Calculations with PET-MAD-S 1.6 in UPET gave the elastic constant C44, density and elastic constant C11 of 6 crystals of space group I4/mmm that contain indium. These values are collected in the table.

```
crystal   C44 (GPa)  density (g/cm³)  C11 (GPa)
YSc2InP4      35.68             4.20        200
Sc3InN4      154.03             5.44        351
In3AsP2       33.31             6.20        124
In             3.69             7.33         41
InCuSn        14.73             7.81         88
InPb2          8.93             9.84         34
```

The density tends to fall as the elastic constant C11 rises. It is mostly lower where the elastic constant C11 is higher. Sc3InN4 and YSc2InP4 break the tendency. With 351 GPa, the elastic constant C11 of Sc3InN4 is higher than the 200 GPa of YSc2InP4. Its density, 5.44 g/cm³, is higher than the 4.20 g/cm³ of YSc2InP4. For InPb2, the density is 9.84 g/cm³. No other crystal here reaches that. At the other end stands YSc2InP4, with 4.20 g/cm³.